# Outward shift of the neighbours, density of states near the Fermi level and maximum shift of a host atom of selenium vacancies

Each row of the table is one of 9 selenium vacancies, and the columns give the outward shift of the neighbours, density of states near the Fermi level and maximum shift of a host atom. These values were obtained by calculation with PBE in VASP 6.6.1.

| crystal | crystal structure | defect | mean outward shift of neighbours (Å) | DOS within 0.4 eV of the Fermi level (states/eV per atom) | max. shift of a host atom (Å) |
|---|---|---|---|---|---|
| AgSe | zinc blende | Se vacancy, cell of 31 atoms | 0.638 | 0.8 | 0.638 |
| Ti3Se4 | P6_3/m | Se vacancy (6-fold site), cell of 27 atoms | 0.033 | 0.7 | 0.080 |
| PdSe2 | Pa-3 | Se vacancy, cell of 23 atoms | 0.016 | 0.6 | 0.153 |
| CsFeSe2 | Immm | Se vacancy (2-fold site), cell of 31 atoms | 0.335 | 0.6 | 0.453 |
| IrTeSe | R3 | Se vacancy (site 2 of 2), cell of 23 atoms | 0.004 | 0.6 | 0.354 |
| PtTeSe | P3m1 | Se vacancy, cell of 26 atoms | 0.055 | 0.4 | 0.096 |
| Cu2SeS | P3m1 | Se vacancy (site 3 of 3), cell of 35 atoms | 0.883 | 0.4 | 1.154 |
| AgSnSe2 | R-3m | Se vacancy, cell of 27 atoms | 0.085 | 0.3 | 0.117 |
| Li2Se3C | P6_3/mcm | Se vacancy, cell of 35 atoms | 0.552 | 0.1 | 1.260 |

Sort the rows by maximum shift of a host atom and the outward shift of the neighbours mostly climbs along with it, so a larger maximum shift of a host atom usually means a larger outward shift of the neighbours. The Se vacancy in IrTeSe and the Se vacancy in PtTeSe run against this tendency. The Se vacancy in IrTeSe has the larger maximum shift of a host atom of the two (0.354 Å and 0.096 Å), while its outward shift of the neighbours is smaller (0.004 Å and 0.055 Å). For outward shift of the neighbours, the table runs from 0.004 Å for the Se vacancy in IrTeSe up to 0.883 Å for the Se vacancy in Cu2SeS.